Calculations with vdW-DF-cx, run in Quantum ESPRESSO, supply the densities of states near the Fermi level of the 6 crystals that contain niobium in the table. The crystal structures rest on a relaxation with r2SCAN, carried out before the present calculations. Unlike the other columns, the mean atomic mass needs no calculation, since the formula fixes it.

| crystal | mean atomic mass (u) | DOS within 0.2 eV of the Fermi level (states/eV per atom) |
|---|---|---|
| Nb4AsP3 (C2) | 67.4 | 0.1 |
| NbMoN2 (P-3m1) | 54.2 | 0.4 |
| NbPt (R-3m) | 144.0 | 0.8 |
| NbVN2 (Pmm2) | 43.0 | 0.1 |
| NbPt (Pmma) | 144.0 | 0.8 |
| NbPt (CsCl type) | 144.0 | 1.5 |

- The 3 crystals that contain platinum have a mean density of states near the Fermi level of 1.0 states/eV per atom, the others one of 0.2 states/eV per atom.
- Crystals with a higher density of states near the Fermi level tend to have a higher mean atomic mass as well.
- NbMoN2 and Nb4AsP3 run against this trend: NbMoN2 has the higher density of states near the Fermi level (0.4 states/eV per atom against 0.1 states/eV per atom), yet its mean atomic mass is lower, 54.2 u against 67.4 u.